## Minimum direct gap and effective electron mass for a set of crystals of four elements

Below are 12 crystals of four elements with their minimum direct gap and effective electron mass. The values come from calculations with r2SCAN+rVV10, run in VASP. The geometries used here were relaxed with another method, PBEsol. Note on the mean atomic mass: it is taken from the formula. It was not calculated.

```json
[
  {"crystal": "Ti2SnPb3O9", "structure": "P4mm", "minimum direct gap (eV)": 2.5, "electron mass (mₑ)": 0.82, "mean atomic mass (u)": 65},
  {"crystal": "AlGaBi2O6", "structure": "R3", "minimum direct gap (eV)": 3.6, "electron mass (mₑ)": 0.49, "mean atomic mass (u)": 61},
  {"crystal": "Ba2HfTiO6", "structure": "Pmm2", "minimum direct gap (eV)": 3.1, "electron mass (mₑ)": 1.81, "mean atomic mass (u)": 60},
  {"crystal": "SrLaInO4", "structure": "I4mm", "minimum direct gap (eV)": 4.1, "electron mass (mₑ)": 0.69, "mean atomic mass (u)": 58},
  {"crystal": "RbLiTa2O6", "structure": "Pmm2", "minimum direct gap (eV)": 2.8, "electron mass (mₑ)": 0.49, "mean atomic mass (u)": 55},
  {"crystal": "LuGa2InO6", "structure": "P-3m1", "minimum direct gap (eV)": 2.8, "electron mass (mₑ)": 0.30, "mean atomic mass (u)": 53},
  {"crystal": "Y2Ga3InN6", "structure": "P31m", "minimum direct gap (eV)": 1.6, "electron mass (mₑ)": 0.18, "mean atomic mass (u)": 49},
  {"crystal": "Cd2SiGeN4", "structure": "P2_1", "minimum direct gap (eV)": 2.1, "electron mass (mₑ)": 0.23, "mean atomic mass (u)": 48},
  {"crystal": "YAl2InN4", "structure": "P-42m", "minimum direct gap (eV)": 2.3, "electron mass (mₑ)": 0.24, "mean atomic mass (u)": 39},
  {"crystal": "Si2Ge3SnN8", "structure": "Pm", "minimum direct gap (eV)": 2.7, "electron mass (mₑ)": 0.31, "mean atomic mass (u)": 36},
  {"crystal": "Al4GaInN6", "structure": "Cm", "minimum direct gap (eV)": 2.9, "electron mass (mₑ)": 0.27, "mean atomic mass (u)": 31},
  {"crystal": "ScInSi2O7", "structure": "C2", "minimum direct gap (eV)": 4.2, "electron mass (mₑ)": 0.53, "mean atomic mass (u)": 30}
]
```

The minimum direct gap and the effective electron mass tend to rise together. A larger minimum direct gap mostly goes with a larger effective electron mass. One exception is Al4GaInN6. It has a larger minimum direct gap than Ti2SnPb3O9 (2.9 eV against 2.5 eV), but a smaller effective electron mass (0.27 mₑ against 0.82 mₑ). The effective electron mass is largest for Ba2HfTiO6 (1.81 mₑ) and smallest for Y2Ga3InN6 (0.18 mₑ).